Table of Debye temperature and shear modulus for crystals that contain strontium

For 12 crystals that contain strontium, we calculated the Debye temperature and shear modulus with MACE-MPA-0 in MACE 0.3.16, and the results are collected below. The mean atomic mass was worked out from the formula of each crystal, not from the calculations.

| crystal | structure | elastic Debye temperature (K) | shear modulus (GPa) | mean atomic mass (u) |
|---|---|---|---|---|
| Ba3SrI4O2 | Cm | 136 | 9 | 103.9 |
| SrCaAg4O4 | C2 | 152 | 8 | 62.3 |
| Cs2Sr2Br3Cl3 | P-4m2 | 162 | 9 | 78.7 |
| Sr6GaN5 | P6_3/mcm | 299 | 27 | 55.5 |
| SrZrNbPbO6 | P2/m | 407 | 59 | 57.5 |
| BaSr2Ta3O9 | P4/mmm | 415 | 72 | 66.6 |
| BaSrRu2O6 | P4/mmm | 422 | 59 | 52.3 |
| SrMgO4 | P2_1/c | 441 | 36 | 29.3 |
| KSrNbSbO6 | F-43m | 474 | 62 | 43.7 |
| Sr2TiSnO6 | P4/mmm | 577 | 93 | 43.8 |
| SrTi2SnO6 | P4/mmm | 594 | 92 | 39.8 |
| KSrNbPO6 | F-43m | 625 | 91 | 34.7 |

KSrNbPO6 has the highest Debye temperature in the table, at 625 K, while Ba3SrI4O2 has the lowest Debye temperature, at 136 K. On the whole, crystals with a higher shear modulus also have a higher Debye temperature, though the trend is not strict. One exception is BaSr2Ta3O9 against SrMgO4: BaSr2Ta3O9 has the higher shear modulus (72 GPa against 36 GPa), yet its Debye temperature is lower, at 415 K compared with 441 K.